Computed maximum atomic spin moment and band gap of films that contain oxygen

The table below lists 9 films that contain oxygen with their maximum atomic spin moment and band gap. All of these values come from HSE06 calculations run in the unnamed code. The geometry of each crystal comes from an earlier relaxation with r2SCAN.

\begin{tabular}{lrrrr}
\hline
crystal & crystal structure & film & max. spin moment of an atom (μB) & band gap (eV) \\
\hline
TaCrO4(110) & I4\_1md & 7.0 Å & 2.4 & 3.59 \\
NbVO4(110) & I4\_1md & 4.7 Å & 1.5 & 2.77 \\
Ba2FeBiO6(110) & Fm-3m & 5.8 Å & 2.5 & 2.27 \\
Ba3IrO6(010) & C2/m & 12.0 Å & 1.5 & 1.67 \\
CrIn2TeO8(010) & Cmmm & 10.3 Å & 1.9 & 1.53 \\
Nb2Cu3O8(010) & P-1 & 14.4 Å & 0.8 & 0.54 \\
VO2(100) & Pnma & 13.9 Å & 0.9 & 0.00 \\
TiRuO4(010) & Cmmm & 9.9 Å & 1.2 & 0.00 \\
Mg4NiO5(100) & C2/m & 4.3 Å & 1.4 & 0.00 \\
\hline
\end{tabular}

In general, a larger maximum atomic spin moment comes with a larger band gap in this table, with some exceptions. Not every pair fits. For TiRuO4(010) the maximum atomic spin moment is 1.2 μB and for Nb2Cu3O8(010) it is 0.8 μB, so TiRuO4(010) is ahead there. Its band gap, however, is smaller: 0.00 eV for TiRuO4(010), 0.54 eV for Nb2Cu3O8(010). The maximum atomic spin moment is largest for Ba2FeBiO6(110) (2.5 μB) and smallest for Nb2Cu3O8(010) (0.8 μB).